This section reports calculated Debye temperature and maximum zone-centre phonon frequency without LO shift for 8 crystals that contain strontium. All values come from PBEsol calculations carried out in CP2K.

| crystal | elastic Debye temperature (K) | max. phonon at Γ, no LO shift (cm⁻¹) |
|---|---|---|
| SrPtSn3 (I4mm) | 162.28 | 183 |
| Sr3PCl3 (Pm-3m) | 289.96 | 224 |
| Sr3ZnO (Pm-3m) | 242.45 | 246 |
| SrAlSn (P-6m2) | 256.09 | 311 |
| SrAg2S2 (I4_1/amd) | 208.31 | 348 |
| Sr3ZnO4 (Pm-3m) | 449.11 | 354 |
| SrPtSi3 (I4mm) | 370.57 | 374 |
| SrAlSnH (P3m1) | 315.95 | 1238 |

As a rule, though not without exceptions, the crystals with a higher maximum zone-centre phonon frequency without LO shift are also those with a higher Debye temperature. One departure from the trend involves SrAg2S2 and Sr3PCl3. The maximum zone-centre phonon frequency without LO shift is 348 cm⁻¹ for SrAg2S2 and 224 cm⁻¹ for Sr3PCl3, whereas the Debye temperature is 208.31 K and 289.96 K respectively, so the Debye temperature of SrAg2S2 is lower despite its higher maximum zone-centre phonon frequency without LO shift.